Calculated transverse speed of sound, Poisson's ratio, volume per atom and longitudinal speed of sound of crystals of space group P321

The table lists transverse speed of sound, Poisson's ratio, volume per atom and longitudinal speed of sound for 6 crystals of space group P321. All values were calculated with MACE-MPA-0 in MACE.

```
crystal,transverse speed of sound (km/s),Poisson's ratio,volume per atom (Å³),longitudinal speed of sound (km/s)
Co3Ni3N2,2.794,0.34,9.454,5.687
Ta5Cr5N12,2.594,0.33,10.095,5.132
Ta5W5N12,2.675,0.33,10.778,5.259
Ba3Zn3As2TeO14,2.406,0.32,15.701,4.698
Ta5V5N12,3.464,0.27,10.252,6.160
Ta5Nb5N12,3.994,0.26,11.280,6.990
```

The largest volume per atom is found for Ba3Zn3As2TeO14, with 15.701 Å³. The smallest is found for Co3Ni3N2, with 9.454 Å³. In most cases, the crystal with the higher Poisson's ratio has the smaller volume per atom. Compare Ta5W5N12 with Ta5V5N12. The Poisson's ratio is 0.33 for Ta5W5N12 and 0.27 for Ta5V5N12. The volume per atom is 10.778 Å³ for Ta5W5N12 and 10.252 Å³ for Ta5V5N12, so Ta5W5N12 has the larger volume per atom despite its higher Poisson's ratio.